The table below lists the maximum atomic spin moments of 7 crystals of space group P-6m2, calculated with HSE06 in VASP 6.6.1. The structures were taken from an earlier relaxation with rev-vdW-DF2. The mean atomic mass follows from the chemical formula, so it does not depend on the calculations.

| crystal | mean atomic mass (u) | max. spin moment of an atom (μB) |
|---|---|---|
| VWS4 | 60.50 | 1.138 |
| VWSe4 | 91.78 | 1.282 |
| VMoTe4 | 109.55 | 1.441 |
| TiMoTe2S2 | 77.19 | 0.078 |
| V2WMoS8 | 53.18 | 1.140 |
| V2WMoTe8 | 116.87 | 1.444 |
| VMoSe4 | 77.13 | 1.270 |

Among these crystals, V2WMoTe8 has the largest maximum atomic spin moment, at 1.444 μB, and TiMoTe2S2 the smallest, at 0.078 μB. A crystal with a larger maximum atomic spin moment usually also has a higher mean atomic mass, with some exceptions. V2WMoS8 and TiMoTe2S2 run against this tendency. V2WMoS8 has the larger maximum atomic spin moment of the two (1.140 μB and 0.078 μB), while its mean atomic mass is lower (53.18 u and 77.19 u). A mean maximum atomic spin moment of 0.785 μB is found for the 3 crystals that contain sulfur, compared with 1.359 μB for the rest.